Poisson's ratio, bulk modulus, Young's modulus and transverse speed of sound of crystals of space group P-3m1 that contain gold

The table below lists the Poisson's ratio, bulk modulus, Young's modulus and transverse speed of sound of 13 crystals of space group P-3m1 that contain gold. I calculated all values with MACE-MPA-0 in MACE. Calculations of this kind do not tell us whether all of these crystals can be made, and some of them exist only on paper.

| crystal | Poisson's ratio | bulk modulus (GPa) | Young's modulus (GPa) | transverse speed of sound (km/s) |
|---|---|---|---|---|
| In3Au2 | 0.4270 | 45.34 | 20 | 0.825 |
| In2AgAu2 | 0.4079 | 63.86 | 35 | 1.067 |
| GaAu2BiO4 | 0.4091 | 96.74 | 53 | 1.378 |
| NiAuBi2 | 0.3418 | 75.54 | 72 | 1.485 |
| SrAu2SnO4 | 0.3591 | 57.50 | 49 | 1.518 |
| AlAu2BiO4 | 0.3955 | 112.90 | 71 | 1.605 |
| Ni6Cu2AuSn3 | 0.4163 | 153.09 | 77 | 1.622 |
| InAu2BiO4 | 0.3731 | 91.95 | 70 | 1.637 |
| AuRhSn2 | 0.3705 | 100.36 | 78 | 1.647 |
| In2Ni3Au | 0.3753 | 135.07 | 101 | 1.821 |
| LaYAu2O4 | 0.3780 | 104.57 | 77 | 1.890 |
| CoAuSn2 | 0.3242 | 97.94 | 103 | 1.944 |
| Li2Mg3Au | 0.2526 | 41.71 | 62 | 2.392 |

Of all entries, CoAuSn2 has the highest Young's modulus, at 103 GPa, and In3Au2 the lowest, at 20 GPa. A higher Young's modulus tends to come with a higher bulk modulus here, although the pattern is not strict. Compare CoAuSn2 with Ni6Cu2AuSn3: with Young's modulus values of 103 GPa and 77 GPa, the Young's modulus of CoAuSn2 is higher. Its bulk modulus, however, is lower, at 97.94 GPa against 153.09 GPa. Compare Ni6Cu2AuSn3 and AuRhSn2: almost equal in Young's modulus, at 77 GPa and 78 GPa, yet far apart in bulk modulus, at 153.09 GPa and 100.36 GPa. I expected a steady trend along AlAu2BiO4 71 GPa, GaAu2BiO4 53 GPa, InAu2BiO4 70 GPa, a series in which just one element moves down a group, but the Young's modulus changes direction. If I take only the 3 crystals that contain nickel, the mean Young's modulus is 83 GPa. Without them it is 62 GPa.